For each of 13 oxygen interstitials, the table gives the maximum shift of a host atom and defect formation energy as calculated with MACE-MPA-0 in MACE.

```json
[
  {"crystal": "BaTiO3", "crystal structure": "Amm2", "defect": "O interstitial, cell of 31 atoms", "max. shift of a host atom (Å)": 0.721, "defect formation energy (eV)": 1.4},
  {"crystal": "Zr3CN", "crystal structure": "R-3", "defect": "O interstitial, cell of 31 atoms", "max. shift of a host atom (Å)": 0.103, "defect formation energy (eV)": -4.8},
  {"crystal": "NbC", "crystal structure": "I4/mmm", "defect": "O interstitial, −0.8% biaxial strain in the (001) plane, cell of 33 atoms", "max. shift of a host atom (Å)": 0.291, "defect formation energy (eV)": 2.7},
  {"crystal": "SrTiO3", "crystal structure": "P4mm", "defect": "O interstitial, cell of 31 atoms", "max. shift of a host atom (Å)": 0.702, "defect formation energy (eV)": 1.4},
  {"crystal": "TaSi4C5", "crystal structure": "P3m1", "defect": "O interstitial, cell of 41 atoms", "max. shift of a host atom (Å)": 0.263, "defect formation energy (eV)": -0.3},
  {"crystal": "BeO", "crystal structure": "wurtzite", "defect": "O interstitial, +2.4% biaxial strain in the (0001) plane, cell of 37 atoms", "max. shift of a host atom (Å)": 0.692, "defect formation energy (eV)": 8.7},
  {"crystal": "Si3Ge3N8", "crystal structure": "C2", "defect": "O interstitial, cell of 29 atoms", "max. shift of a host atom (Å)": 0.547, "defect formation energy (eV)": 1.5},
  {"crystal": "HfO2", "crystal structure": "I4_1/amd", "defect": "O interstitial, cell of 31 atoms", "max. shift of a host atom (Å)": 0.734, "defect formation energy (eV)": 6.7},
  {"crystal": "ScTaC2", "crystal structure": "R-3m", "defect": "O interstitial, cell of 29 atoms", "max. shift of a host atom (Å)": 0.284, "defect formation energy (eV)": -0.2},
  {"crystal": "ZrHf3O8", "crystal structure": "I-42m", "defect": "O interstitial, cell of 25 atoms", "max. shift of a host atom (Å)": 0.548, "defect formation energy (eV)": 2.2},
  {"crystal": "SiSn", "crystal structure": "R3m", "defect": "O interstitial, cell of 31 atoms", "max. shift of a host atom (Å)": 0.421, "defect formation energy (eV)": -3.7},
  {"crystal": "Al2Pd3", "crystal structure": "I4/mmm", "defect": "O interstitial, cell of 26 atoms", "max. shift of a host atom (Å)": 0.261, "defect formation energy (eV)": -1.0},
  {"crystal": "Ta2O5", "crystal structure": "Cmmm", "defect": "O interstitial, cell of 29 atoms", "max. shift of a host atom (Å)": 0.737, "defect formation energy (eV)": 5.0}
]
```

Where the defect formation energy is higher, the maximum shift of a host atom is mostly larger too. Against this trend, the O interstitial in NbC has a maximum shift of a host atom of 0.291 Å, which is smaller than the 0.721 Å of the O interstitial in BaTiO3, although its defect formation energy of 2.7 eV is higher than the 1.4 eV of the O interstitial in BaTiO3. In this set, the O interstitial in BeO has the highest defect formation energy and the O interstitial in Zr3CN the lowest defect formation energy, with values of 8.7 eV and −4.8 eV. The mean defect formation energy is 4.2 eV for the 6 crystals that contain oxygen and −0.8 eV for all other crystals in the table.

I treat the defects as neutral and give their energies for atoms exchanged with the pure elements.